The values of density, formation energy and mean nearest-neighbour distance shown here for 12 crystals that contain hafnium were obtained from calculations with PET-MAD-S 1.6, run in UPET. The mean atomic mass depends only on the formula of a crystal and is therefore not part of the calculated results.

| crystal | density (g/cm³) | formation energy (eV/atom) | mean nearest-neighbour distance (Å) | mean atomic mass (u) |
|---|---|---|---|---|
| ZrHf2Ta2N5 (Imm2) | 12.902 | -1.563 | 2.220 | 88 |
| HfZn2AuPd4 (R-3m) | 12.345 | -0.539 | 2.685 | 116 |
| Hf3CdN4 (Pm-3m) | 12.287 | -1.362 | 2.283 | 88 |
| HfRhGe (P-62m) | 12.052 | -0.930 | 2.605 | 118 |
| ZrHf4C5 (C2/m) | 11.376 | -1.108 | 2.319 | 87 |
| ZrHfN2 (P-6m2) | 10.498 | -1.953 | 2.269 | 74 |
| Zr2Hf2CN2 (P2) | 9.906 | -1.506 | 2.252 | 83 |
| ScHfN2 (P4/nmm) | 9.111 | -2.122 | 2.217 | 63 |
| Hf3S4 (C2/m) | 8.128 | -1.677 | 2.557 | 95 |
| HfTiTe4 (Pc) | 7.364 | -0.708 | 2.823 | 123 |
| HfSiGe2 (R3m) | 5.898 | 0.329 | 2.459 | 88 |
| Zr2HfGeS8 (C222) | 4.087 | -1.264 | 2.446 | 58 |

There is a general tendency for a larger mean nearest-neighbour distance to go with a higher mean atomic mass. The comparison of Zr2HfGeS8 with ZrHf2Ta2N5 runs against the tendency: the mean nearest-neighbour distance of Zr2HfGeS8 is larger (2.446 Å against 2.220 Å), whereas its mean atomic mass is lower (58 u against 88 u).